**Point defects in crystals that contain nitrogen and their calculated distance to the site's neighbours and change in volume per atom**

Calculated values of the distance to the site's neighbours and change in volume per atom are reported for 13 point defects in crystals that contain nitrogen. SevenNet was used throughout, with SevenNet-0 as the method.

```
crystal,crystal structure,defect,mean distance to neighbours (Å),change in volume (%)
Ge2SiN4,R3m,"B-doped, cell of 28 atoms",1.7702,-1.3
YScAl4N6,Cm,5.56% C,1.9546,0.5
Nb2N,P-31m,16.7% Ta,2.1445,-0.3
Hf4Ti3N7,R-3m,14.3% P,2.5753,6.8
Hf8CN4,R-3m,"O-doped, cell of 26 atoms",2.2798,-0.3
NbN,NiAs type,"O-doped, cell of 36 atoms",2.3120,0.3
MoN,P6_3/mmc,6.25% Sn,2.2994,1.5
InN,rock salt,25% Si,2.6995,42.5
ZrN,rock salt,12.5% C,2.3030,0.9
AlGaInN3,P3m1,"Hg-doped, cell of 36 atoms",2.2185,0.2
Y2ScInN4,Cm,25% Ba,2.6261,5.2
Si3N4,Fd-3m,3.12% C,1.8606,0.7
Sc2GaInN4,I4/mmm,"Ti-doped, cell of 32 atoms",2.1782,0.0
```

Of all entries, InN with 25% Si shows the largest change in volume per atom (42.5 %) and B-doped Ge2SiN4 the smallest (-1.3 %). In most cases, the distance to the site's neighbours is larger where the change in volume per atom is larger.

An exception is found for Si3N4 with 3.12% C and O-doped Hf8CN4. The change in volume per atom of Si3N4 with 3.12% C is larger (0.7 % against -0.3 %), yet its distance to the site's neighbours is smaller (1.8606 Å against 2.2798 Å). A mean change in volume per atom of 12.0 % is obtained for the 4 crystals that contain indium, and one of 1.0 % for the remaining crystals.